Crystals of three elements: mean nearest-neighbour distance, density of states near the Fermi level and density

We look at 10 crystals of three elements. The table gives their mean nearest-neighbour distance, density of states near the Fermi level and density. The values were calculated in VASP with SCAN.

| crystal | structure | mean nearest-neighbour distance (Å) | DOS within 0.2 eV of the Fermi level (states/eV per atom) | density (g/cm³) |
|---|---|---|---|---|
| Ta2SiC | Pmm2 | 2.3437 | 0.50 | 11.736 |
| ZrWC | P3m1 | 2.1883 | 0.35 | 11.131 |
| YRuBi | half-Heusler | 2.8590 | 1.21 | 9.207 |
| In2Cu3Ag | P3m1 | 2.6385 | 0.31 | 8.967 |
| ZnNi3N | Pm-3m | 2.0099 | 0.56 | 8.293 |
| InCuSn | P4mm | 2.8788 | 0.38 | 7.975 |
| La3TlC | Pm-3m | 2.8270 | 0.53 | 7.385 |
| Al2NiAg | Heusler | 2.6006 | 0.22 | 6.761 |
| CrCS | Pmn2_1 | 1.7955 | 0.63 | 4.734 |
| Al3Sb2N | P3m1 | 2.2885 | 0.19 | 4.191 |

The density ranges from 4.191 g/cm³ for Al3Sb2N to 11.736 g/cm³ for Ta2SiC. Sort the crystals by density of states near the Fermi level. The density then rises and falls without a clear trend.